Substitution energy, distance to the site's neighbours and change in volume per atom of point defects in crystals that contain aluminium

For each of 9 point defects in crystals that contain aluminium, the table shows the substitution energy, distance to the site's neighbours and change in volume per atom. These are calculated values (PBE, VASP).

| crystal | crystal structure | defect | substitution energy (eV) | mean distance to neighbours (Å) | change in volume (%) |
|---|---|---|---|---|---|
| AlGa3P4 | P-4m2 | Sb-doped, cell of 32 atoms | 1.05 | 2.5802 | 2.32 |
| Ti6Al16Pt7 | Fm-3m | Sn-doped, cell of 29 atoms | 1.67 | 2.8908 | 1.93 |
| Al3In3Sb4P2 | P3m1 | As-doped, cell of 36 atoms | −0.10 | 2.7017 | 0.61 |
| Al3InC3 | P-6m2 | Pb-doped, cell of 28 atoms | 0.71 | 2.2367 | 0.60 |
| Al6C3N2 | R-3m | O-doped, cell of 33 atoms | −1.27 | 2.0638 | 0.21 |
| TiAl6W | C2/m | Ge-doped, cell of 24 atoms | 0.80 | 2.8138 | 0.10 |
| BaAl9Fe2 | P6/mmm | Co-doped, cell of 24 atoms | −0.63 | 2.4740 | −0.31 |
| Al3Pd4Ge | R3 | Si-doped, cell of 32 atoms | −0.32 | 2.8019 | −0.68 |
| Al3InO6 | R3 | Mg-doped, cell of 40 atoms | −0.87 | 2.1262 | −1.17 |

Sb-doped AlGa3P4 has the largest change in volume per atom in the table, at 2.32 %. Mg-doped Al3InO6 has the smallest change in volume per atom, at −1.17 %. On the whole, the change in volume per atom and the substitution energy rise together, though not in every case. O-doped Al6C3N2 and Si-doped Al3Pd4Ge go against this. O-doped Al6C3N2 has the larger change in volume per atom (0.21 % against −0.68 %), yet its substitution energy is lower (−1.27 eV against −0.32 eV). Defect energies refer to neutral defects, with atoms exchanged with the pure elements.